We calculated elastic constant C44, elastic constant C12 and mean nearest-neighbour distance for 9 crystals that contain calcium. The method was SevenNet-0. The program was SevenNet. The results are listed below.

| crystal | structure | C44 (GPa) | C12 (GPa) | mean nearest-neighbour distance (Å) |
|---|---|---|---|---|
| Ca2TiSnO6 | P4/mmm | 79.0 | 120.98 | 2.130 |
| Ca6SeSO4 | P-3m1 | 51.1 | 55.03 | 2.546 |
| CaSnO3 | R-3 | 50.9 | 107.97 | 2.130 |
| Ba4CaO5 | I4/mmm | 27.9 | 42.31 | 2.563 |
| CaAgAs | P-62m | 22.3 | 38.20 | 2.856 |
| CaAgP | P-62m | 20.7 | 53.09 | 2.771 |
| CaAgAs | P6_3/mmc | 19.9 | 71.80 | 2.812 |
| Ca3GeP | Pm-3m | 15.0 | 13.75 | 2.914 |
| Ca2NF | P-3m1 | 2.0 | 55.19 | 2.463 |

The elastic constants C12 mostly run against the mean nearest-neighbour distances. A crystal with a larger mean nearest-neighbour distance usually has a lower elastic constant C12. CaAgAs (P6_3/mmc) and Ca6SeSO4 are one exception to this. The mean nearest-neighbour distance of CaAgAs (P6_3/mmc) is larger (2.812 Å against 2.546 Å). Its elastic constant C12 is higher (71.80 GPa against 55.03 GPa).